# Crystals of two elements compared by mean nearest-neighbour distance and formation energy

This section collects mean nearest-neighbour distance and formation energy for 8 crystals of two elements. The values are results of PBEsol calculations carried out with the unnamed code. Only the mean atomic mass is not a calculated quantity here. It is fixed by the formula.

| crystal | mean atomic mass (u) | mean nearest-neighbour distance (Å) | formation energy (eV/atom) |
|---|---|---|---|
| Hf2In5 (P4/mbm) | 133 | 3.0248 | -0.205 |
| Sn4As3 (R-3m) | 100 | 2.7997 | -0.103 |
| PtRu9 (P-6m2) | 110 | 2.6182 | 0.004 |
| LiSc (P4/mmm) | 26 | 3.0717 | 0.134 |
| Ge3Sb4 (P31c) | 101 | 2.6922 | 0.204 |
| SiSn (R-3m) | 73 | 2.5397 | 0.224 |
| Ga2Re (P6_3/mmc) | 109 | 2.4861 | 0.333 |
| Sn5C3 (P-43m) | 79 | 2.3205 | 0.949 |

Among these crystals, Sn5C3 has the highest formation energy (0.949 eV/atom), while Hf2In5 has the lowest (-0.205 eV/atom). The formation energy and the mean nearest-neighbour distance tend to move in opposite directions: a higher formation energy usually comes with a smaller mean nearest-neighbour distance. Against this trend, LiSc has a higher formation energy than Sn4As3 (0.134 eV/atom versus -0.103 eV/atom), and still the mean nearest-neighbour distance of LiSc is larger: 3.0717 Å against 2.7997 Å.